### Calculated volume per atom and shear modulus of crystals of space group Pmm2

The table lists the volume per atom and shear modulus of 11 crystals of space group Pmm2, calculated with MACE-MPA-0 in MACE 0.3.16.

| crystal | volume per atom (Å³) | shear modulus (GPa) |
|---|---|---|
| GaIn3SbAs3 | 29.729 | 20.9 |
| ZnSnSbP | 27.502 | 19.8 |
| Zn4Te2SeS | 25.812 | 23.1 |
| Al3InSbAs2P | 25.465 | 29.4 |
| Zr4Hf3Pb | 23.144 | 37.0 |
| MnCoPt6 | 15.009 | 60.2 |
| PtIrRuW | 14.759 | 153.2 |
| NaLaSn2O6 | 13.620 | 71.4 |
| MnFe2Ni5Pd4 | 13.003 | 81.2 |
| Co11Rh | 11.263 | 94.2 |
| FeCo2Ni | 11.198 | 70.6 |

In most cases, the crystals with the higher shear modulus have the smaller volume per atom. Exceptions exist. For PtIrRuW, the shear modulus is 153.2 GPa and the volume per atom 14.759 Å³, for FeCo2Ni they are 70.6 GPa and 11.198 Å³, so the shear modulus of PtIrRuW is higher while its volume per atom is larger. At 153.2 GPa, the shear modulus of PtIrRuW is the highest in the table. At 19.8 GPa, that of ZnSnSbP is the lowest. The 3 crystals that contain antimony have a mean shear modulus of 23.4 GPa, the others one of 73.9 GPa.